Table of band gaps for crystals that contain tin

The table lists the band gaps of 10 crystals that contain tin, calculated with PBE in GPAW 26.7.0. Structures relaxed previously with r2SCAN were used for these calculations. The mean atomic mass follows directly from the formula of each crystal and is not a calculated result.

\begin{tabular}{lrrr}
\hline
crystal & structure & band gap (eV) & mean atomic mass (u) \\
\hline
Cu3Au3Sn2 & Amm2 & 0.000 & 127.37 \\
SnPb5Se3S3 & C2/m & 0.229 & 123.98 \\
SnTe & rock salt & 0.000 & 123.16 \\
Si2Ge2Sn & Cm & 0.268 & 64.03 \\
Hf2SnO6 & P-3m1 & 2.748 & 63.52 \\
Si2GeSn & P31m & 0.271 & 61.88 \\
V10Si3Sn3 & P-62m & 0.000 & 59.36 \\
Sr2HfSnO6 & C2/m & 4.195 & 56.84 \\
Si7Sn & Cm & 0.167 & 39.41 \\
Al2SnC2 & P-3m1 & 0.000 & 39.34 \\
\hline
\end{tabular}

The band gap and the mean atomic mass do not appear to be related in any clear way here.